**Tellurium-doped crystals: change in volume per atom and distance to the site's neighbours**

This table holds calculated values of the change in volume per atom and distance to the site's neighbours for 8 tellurium-doped crystals. The calculations were done in UPET 0.3.1 at the PET-MAD-S 1.6 level.

| crystal | crystal structure | defect | change in volume (%) | mean distance to neighbours (Å) |
|---|---|---|---|---|
| Ta2WMoP4 | Amm2 | Te-doped, cell of 24 atoms | 3.147 | 2.659 |
| AlGa3In2Sb6 | Cm | Te-doped, cell of 24 atoms | 0.966 | 2.843 |
| Zn2PBr | P3m1 | Te-doped, cell of 36 atoms | 2.462 | 2.602 |
| GaP | zinc blende | Te-doped, cell of 32 atoms | 2.422 | 2.653 |
| Ga2InSb3 | P3m1 | Te-doped, cell of 24 atoms | 1.234 | 2.854 |
| In2SbAs | P4mm | Te-doped, cell of 32 atoms | 1.243 | 2.663 |
| AlGaSbP | R3m | Te-doped, cell of 32 atoms | 0.184 | 2.694 |
| OsAsP | Pmn2_1 | Te-doped, cell of 24 atoms | 1.938 | 2.568 |

The distance to the site's neighbours ranges from 2.568 Å for Te-doped OsAsP up to 2.854 Å for Te-doped Ga2InSb3. Crystals with a larger distance to the site's neighbours mostly have a smaller change in volume per atom, although this is a tendency rather than a strict rule. Not every pair follows this. Although Te-doped Ta2WMoP4 has a larger distance to the site's neighbours than Te-doped OsAsP (2.659 Å against 2.568 Å), its change in volume per atom is larger (3.147 % against 1.938 %).